A comparison of shear modulus, volume per atom, minimum optical phonon frequency and density in crystals of four elements

The table gives calculated values of the shear modulus, volume per atom, minimum optical phonon frequency and density for 12 crystals of four elements. The calculations were done in the unnamed plane-wave code with PBEsol.

```
crystal	shear modulus (GPa)	volume per atom (Å³)	min. optical phonon at Γ (cm⁻¹)	density (g/cm³)
Zr3Mo3C2N4 (P-3m1)	100.00	11.359	-94	7.82
BaSrTa2O6 (P4/mmm)	92.37	13.222	75	8.58
Ta2W2CN3 (P3m1)	230.97	10.434	96	15.59
Ba2TaGaO6 (Fm-3m)	91.12	12.939	126	7.97
MnCdC2O6 (R-3)	39.52	10.700	113	4.46
Y6AlGaN8 (C2/m)	87.93	12.933	60	5.96
BaSrHf2O6 (Fm-3m)	104.54	14.114	-137	7.98
ScGa2Cu3O6 (C2/m)	53.77	11.444	62	5.70
VMo4Si2Ge (I4/mcm)	123.15	14.009	130	8.35
Y3Sc4AlN8 (Pmmm)	136.30	12.091	-193	5.03
ZrHf2CN2 (P-3m1)	180.58	11.827	120	11.42
Na2HfZnO4 (C2/m)	57.31	11.519	103	6.38
```

Knowing the volume per atom of a crystal here does not say much about its density. Density can be found by dividing the mean atomic mass by the volume per atom. If the mass is given in u and the volume in Å³, the result is multiplied by 1.6605 to convert it to g/cm³. For the crystals that contain carbon, 4 in total, the mean volume per atom is 11.080 Å³. For the rest it is 12.784 Å³. The largest volume per atom is found for BaSrHf2O6 and the smallest for Ta2W2CN3, with values of 14.114 Å³ and 10.434 Å³.

A negative entry in the phonon table should be read as an imaginary frequency. Its presence tells us that this form of the structure is not stable.